Using VASP 6.6.1 with LDA, the density of states near the Fermi level, band gap and surface energy were calculated for 7 films that contain scandium, and the results are collected below.

<table>
<tr><th>crystal</th><th>crystal structure</th><th>film</th><th>DOS within 0.2 eV of the Fermi level (states/eV per atom)</th><th>band gap (eV)</th><th>surface energy (J/m²)</th></tr>
<tr><td>SrMgScCd(110)</td><td>P4mm</td><td>7.8 Å</td><td>1.242</td><td>0.00</td><td>0.819</td></tr>
<tr><td>La3Sc(0001)</td><td>P6_3/mmc</td><td>5.7 Å</td><td>1.722</td><td>0.00</td><td>0.887</td></tr>
<tr><td>Sc2Ni2Sn(100)</td><td>P4/mbm</td><td>7.0 Å</td><td>0.726</td><td>0.00</td><td>1.781</td></tr>
<tr><td>ScZr2C3(001)</td><td>I4/mmm</td><td>13.8 Å</td><td>0.443</td><td>0.00</td><td>2.013</td></tr>
<tr><td>ScCoSi(010)</td><td>Pnma</td><td>7.9 Å</td><td>0.867</td><td>0.00</td><td>2.401</td></tr>
<tr><td>Sc3CoC4(100)</td><td>Immm</td><td>5.1 Å</td><td>0.843</td><td>0.00</td><td>2.670</td></tr>
<tr><td>Sc2VN3(10-10)</td><td>P-3m1</td><td>10.5 Å</td><td>0.395</td><td>0.00</td><td>2.864</td></tr>
</table>

In terms of surface energy, Sc2VN3(10-10) (2.864 J/m²) and SrMgScCd(110) (0.819 J/m²) mark the two ends of the range. A higher density of states near the Fermi level is, for the most part, accompanied by a lower surface energy. The tendency does not hold for ScCoSi(010) compared with Sc2Ni2Sn(100). Although the density of states near the Fermi level of ScCoSi(010) is higher, 0.867 states/eV per atom as opposed to 0.726 states/eV per atom, its surface energy of 2.401 J/m² is higher than the 1.781 J/m² of Sc2Ni2Sn(100). The comparison of Sc3CoC4(100) with ScZr2C3(001) yields a further exception. Of the two, Sc3CoC4(100) has the higher density of states near the Fermi level, 0.843 states/eV per atom as opposed to 0.443 states/eV per atom. Its surface energy, however, is higher: 2.670 J/m² for Sc3CoC4(100) against 2.013 J/m² for ScZr2C3(001).